Below are the c-axis Drude plasma energy, formation energy, mean nearest-neighbour distance and c-axis product of resistivity and mean free path of 9 crystals that contain molybdenum. Each value comes from a PBEsol calculation carried out in VASP.

```
crystal    structure  c-axis Drude plasma energy (eV)  formation energy (eV/atom)  mean nearest-neighbour distance (Å)  c-axis product of resistivity and mean free path (×10⁻¹⁶ Ω m²)
InMo3         P4/mmm                             2.87                       0.256                                2.734                                                            19.9
TaV2MoGe2       P4mm                             3.19                      -0.294                                2.551                                                            13.5
AlRu2Mo3      P4/mmm                             3.44                      -0.033                                2.695                                                            22.8
CoNiMo          P3m1                             3.48                       0.204                                2.505                                                            14.6
AlRh2Mo       P4/mmm                             4.94                      -0.626                                2.600                                                            15.0
Zr3Mo2          R-3m                             5.28                      -0.033                                2.740                                                             7.3
VMoC            P3m1                             5.63                      -0.374                                2.039                                                             8.1
Ta3Mo2          R-3m                             5.67                      -0.161                                2.740                                                            10.6
TiMo3         P4/mmm                             7.02                      -0.124                                2.701                                                             7.6
```

The c-axis Drude plasma energy and the c-axis product of resistivity and mean free path largely run against each other: a higher c-axis Drude plasma energy usually comes with a smaller c-axis product of resistivity and mean free path. One exception is AlRh2Mo, which has a higher c-axis Drude plasma energy than TaV2MoGe2 (4.94 eV against 3.19 eV) but a larger c-axis product of resistivity and mean free path (15.0 ×10⁻¹⁶ Ω m² against 13.5 ×10⁻¹⁶ Ω m²).